## Crystals that contain tellurium: calculated effective hole mass, formation energy, minimum direct gap and volume per atom

This table collects the calculated effective hole mass, formation energy, minimum direct gap and volume per atom of 8 crystals that contain tellurium. VASP 6.6.1 serves for all calculations, which use PBE+D3(BJ).

```
crystal      structure  hole mass (mₑ)  formation energy (eV/atom)  minimum direct gap (eV)  volume per atom (Å³)
Mo4Te3SeS4          Pm             1.3                       -0.67                    0.995                20.561
Mo4TeSe6S           Pm             1.1                       -0.66                    1.012                19.984
W2TeSe3         Pmc2_1             1.0                       -0.42                    0.976                21.040
W4TeSe7             Cm             0.9                       -0.48                    1.108                20.442
Re3Te2Se2Br        P-1             0.5                       -0.30                    0.795                24.830
MgZn2HgTe4       P-4m2             0.2                       -0.40                    0.805                31.015
BiSbTeSe2         P2/m             0.1                       -0.25                    0.321                28.981
Bi5SbTe5Se4       P3m1             0.1                       -0.28                    0.298                30.729
```

The formation energy and the effective hole mass run in opposite directions: where the formation energy is higher, the effective hole mass is usually smaller. W2TeSe3 and W4TeSe7 illustrate a departure: the formation energy is -0.42 eV/atom for W2TeSe3 and -0.48 eV/atom for W4TeSe7, but the effective hole mass of W2TeSe3 (1.0 mₑ) is larger than that of W4TeSe7 (0.9 mₑ). The table spans formation energy values between -0.67 eV/atom, for Mo4Te3SeS4, and -0.25 eV/atom, for BiSbTeSe2.